# Density, lattice parameter a and minimum direct gap of crystals of the CsCl type

For 7 crystals of the CsCl type, the table gives the density, lattice parameter a and minimum direct gap as calculated with PBEsol in VASP. Mean atomic masses come straight from the formula, not from the calculations.

```json
[
  {"crystal": "AgCl", "mean atomic mass (u)": 72, "density (g/cm³)": 6.449, "a (Å)": 3.329, "minimum direct gap (eV)": 2.27},
  {"crystal": "BaSe", "mean atomic mass (u)": 108, "density (g/cm³)": 5.994, "a (Å)": 3.913, "minimum direct gap (eV)": 1.26},
  {"crystal": "CaSe", "mean atomic mass (u)": 60, "density (g/cm³)": 4.243, "a (Å)": 3.598, "minimum direct gap (eV)": 0.62},
  {"crystal": "LiF", "mean atomic mass (u)": 13, "density (g/cm³)": 2.699, "a (Å)": 2.518, "minimum direct gap (eV)": 8.52},
  {"crystal": "InBr", "mean atomic mass (u)": 97, "density (g/cm³)": 5.549, "a (Å)": 3.877, "minimum direct gap (eV)": 0.63},
  {"crystal": "TlF", "mean atomic mass (u)": 112, "density (g/cm³)": 10.120, "a (Å)": 3.322, "minimum direct gap (eV)": 1.56},
  {"crystal": "KI", "mean atomic mass (u)": 83, "density (g/cm³)": 3.638, "a (Å)": 4.232, "minimum direct gap (eV)": 3.68}
]
```

Looking at the density column, the highest value belongs to TlF (10.120 g/cm³) and the lowest to LiF (2.699 g/cm³). A higher mean atomic mass mostly goes with a higher density in this table. Against this tendency, InBr has a higher mean atomic mass than AgCl (97 u against 72 u) and still a lower density (5.549 g/cm³ against 6.449 g/cm³). The volume per atom of InBr is 29.134 Å³, compared with 18.451 Å³ for AgCl. That is why InBr ends up less dense even with its heavier atoms, because density is mean atomic mass divided by volume per atom.